# Density, c-axis product of resistivity and mean free path and c-axis Drude plasma energy of crystals that contain niobium

This table holds calculated density, c-axis product of resistivity and mean free path and c-axis Drude plasma energy for 15 crystals that contain niobium. The method is PBEsol, the unnamed program. The mean atomic mass is not a calculated result but follows from the formula.

\begin{tabular}{lrrrr}
\hline
crystal & mean atomic mass (u) & density (g/cm³) & c-axis product of resistivity and mean free path (×10⁻¹⁶ Ω m²) & c-axis Drude plasma energy (eV) \\
\hline
Nb3W (P4/mmm) & 115.6 & 11.338 & 5.18 & 8.3 \\
TaNbGe2 (P-6m2) & 104.8 & 8.094 & 8.28 & 5.4 \\
NbPd2 (I4/mmm) & 101.9 & 10.867 & 10.62 & 4.5 \\
TiNb2 (CdI2 type) & 77.9 & 7.544 & 5.95 & 5.9 \\
TaNbN2 (P-3m1) & 75.5 & 11.799 & 17.24 & 4.1 \\
Nb2B (CdI2 type) & 65.5 & 7.581 & 14.22 & 3.7 \\
TiNb2Al (P4/mmm) & 65.2 & 6.502 & 11.10 & 4.3 \\
NbV3 (P4/mmm) & 61.4 & 7.208 & 3.66 & 7.6 \\
TaNbVN3 (P-6) & 61.1 & 9.697 & 28.90 & 2.7 \\
NbVSi (P3m1) & 57.3 & 6.131 & 11.13 & 5.0 \\
Nb2CN (P4/mmm) & 53.0 & 8.175 & 5.61 & 8.5 \\
ZrNbCN (R3m) & 52.5 & 7.605 & 12.88 & 5.2 \\
TiNbC (P3m1) & 50.9 & 6.402 & 9.53 & 4.0 \\
TiNbCN (R3m) & 41.7 & 6.783 & 12.50 & 5.2 \\
NbSiC2 (P3m1) & 36.3 & 4.977 & 7.82 & 4.6 \\
\hline
\end{tabular}

Nb2CN has the highest c-axis Drude plasma energy, 8.5 eV, and TaNbVN3 the lowest, 2.7 eV. The c-axis product of resistivity and mean free path mostly falls as the c-axis Drude plasma energy rises: a higher c-axis Drude plasma energy tends to mean a smaller c-axis product of resistivity and mean free path. Compare ZrNbCN with TiNbC: c-axis Drude plasma energy 5.2 eV against 4.0 eV, c-axis product of resistivity and mean free path 12.88 ×10⁻¹⁶ Ω m² against 9.53 ×10⁻¹⁶ Ω m². The c-axis Drude plasma energy of ZrNbCN is higher, and still its c-axis product of resistivity and mean free path is larger. TiNbCN is a further exception: its c-axis Drude plasma energy is higher than that of NbPd2 (5.2 eV against 4.5 eV), yet its c-axis product of resistivity and mean free path is larger (12.50 ×10⁻¹⁶ Ω m² against 10.62 ×10⁻¹⁶ Ω m²). The mean c-axis Drude plasma energy is 4.1 eV among the 3 crystals that contain tantalum and 5.6 eV among the rest.